## Computed maximum gap near the Fermi level and defect formation energy of point defects in crystals that contain sulfur

Below are the maximum gap near the Fermi level and defect formation energy of 9 point defects in crystals that contain sulfur. All values were calculated with PBE+D3(BJ) using GPAW.

```json
[
  {"crystal": "Hf2TiS6", "crystal structure": "P-3m1", "defect": "Hf-on-Ti antisite, cell of 36 atoms", "max. gap near the Fermi level (eV)": 0.3, "defect formation energy (eV)": -0.959},
  {"crystal": "PtSnS4", "crystal structure": "P2/m", "defect": "Pt-on-Sn antisite, cell of 24 atoms", "max. gap near the Fermi level (eV)": 0.7, "defect formation energy (eV)": 0.385},
  {"crystal": "W2Mo2SeS7", "crystal structure": "Pm", "defect": "Se-on-S antisite (site 6 of 7), cell of 24 atoms", "max. gap near the Fermi level (eV)": 0.8, "defect formation energy (eV)": 0.568},
  {"crystal": "W5Se4S6", "crystal structure": "Cm", "defect": "Se-on-S antisite (site 4 of 6), cell of 30 atoms", "max. gap near the Fermi level (eV)": 0.9, "defect formation energy (eV)": 0.633},
  {"crystal": "WS2", "crystal structure": "P6_3/mmc", "defect": "H interstitial, cell of 25 atoms", "max. gap near the Fermi level (eV)": 0.5, "defect formation energy (eV)": 1.655},
  {"crystal": "SnS2", "crystal structure": "P6_3mc", "defect": "Sn vacancy, cell of 23 atoms", "max. gap near the Fermi level (eV)": 0.9, "defect formation energy (eV)": 1.909},
  {"crystal": "TiSnS4", "crystal structure": "P-3m1", "defect": "S vacancy (next to 3 Ti), cell of 23 atoms", "max. gap near the Fermi level (eV)": 0.4, "defect formation energy (eV)": 2.615},
  {"crystal": "WSeS", "crystal structure": "Pm", "defect": "S vacancy (site 4 of 4), cell of 23 atoms", "max. gap near the Fermi level (eV)": 0.5, "defect formation energy (eV)": 3.709},
  {"crystal": "W4Se5S3", "crystal structure": "Cm", "defect": "S vacancy (site 3 of 3), cell of 23 atoms", "max. gap near the Fermi level (eV)": 0.4, "defect formation energy (eV)": 3.746}
]
```

In these data, maximum gap near the Fermi level and defect formation energy do not appear to be related in any clear way. The highest defect formation energy in the table belongs to the S vacancy in W4Se5S3 (3.746 eV), the lowest to the Hf-on-Ti antisite in Hf2TiS6 (−0.959 eV).

Neutral defects are assumed throughout, and the energies are for exchange of atoms with the pure elements.